Below are calculated values for 7 oxygen interstitials. The table gives the maximum shift of a host atom and gap between filled and empty levels, computed with PBE in GPAW.

```
crystal,crystal structure,defect,max. shift of a host atom (Å),gap between filled and empty levels (eV)
SnSe,rock salt,"O interstitial, cell of 33 atoms",0.39,0.000
Ge,R-3m,"O interstitial, +1.6% biaxial strain in the (111) plane, cell of 33 atoms",0.45,0.000
BAs,I-4m2,"O interstitial, −0.8% biaxial strain in the (001) plane, cell of 33 atoms",0.50,1.013
SiGe2,P3m1,"O interstitial, cell of 37 atoms",0.53,0.000
KNaCl2,R-3m,"O interstitial, cell of 29 atoms",0.55,3.332
GeO2,Pa-3,"O interstitial, cell of 25 atoms",0.57,0.836
Al3InN4,P-43m,"O interstitial, cell of 33 atoms",0.66,1.810
```

The 3 crystals that contain germanium have a mean gap between filled and empty levels of 0.279 eV. The others have a mean of 1.539 eV. In general, a larger maximum shift of a host atom goes with a larger gap between filled and empty levels. An exception to the trend: the O interstitial in SiGe2 has a larger maximum shift of a host atom than the O interstitial in BAs (0.53 Å against 0.50 Å), but a smaller gap between filled and empty levels (0.000 eV against 1.013 eV).